**Calculated ionisation energy, electron affinity and minimum direct gap for sheets that contain sulfur**

We calculated the ionisation energy, electron affinity and minimum direct gap of 6 sheets that contain sulfur with PBEsol+D3(BJ), using GPAW. The results are collected in the table. The structures used here had been relaxed beforehand with r2SCAN+D3(BJ).

```
crystal             form  ionisation energy (eV)  electron affinity (eV)  minimum direct gap (eV)
Cu2SO4          3 layers                     5.2                    3.62                      1.7
In2SeS          2 layers                     5.9                    4.67                      1.2
GaIn5Se4S2  single layer                     6.0                    4.50                      1.6
Sn2Se3S         2 layers                     6.0                    5.27                      0.8
Sn3Se2S4    single layer                     6.2                    5.23                      1.0
SnS2            2 layers                     6.8                    5.25                      1.7
```

The electron affinity was largest for Sn2Se3S (5.27 eV) and smallest for Cu2SO4 (3.62 eV). There was a general trend in the table for the electron affinity to be larger when the ionisation energy was higher. The trend did not hold for Sn3Se2S4 and Sn2Se3S: Sn3Se2S4 had the higher ionisation energy (6.2 eV, against 6.0 eV for Sn2Se3S), but its electron affinity, 5.23 eV, was smaller than that of Sn2Se3S, 5.27 eV. Averaged over the 3 crystals that contain tin, the electron affinity was 5.25 eV. For the remaining crystals the mean was 4.26 eV.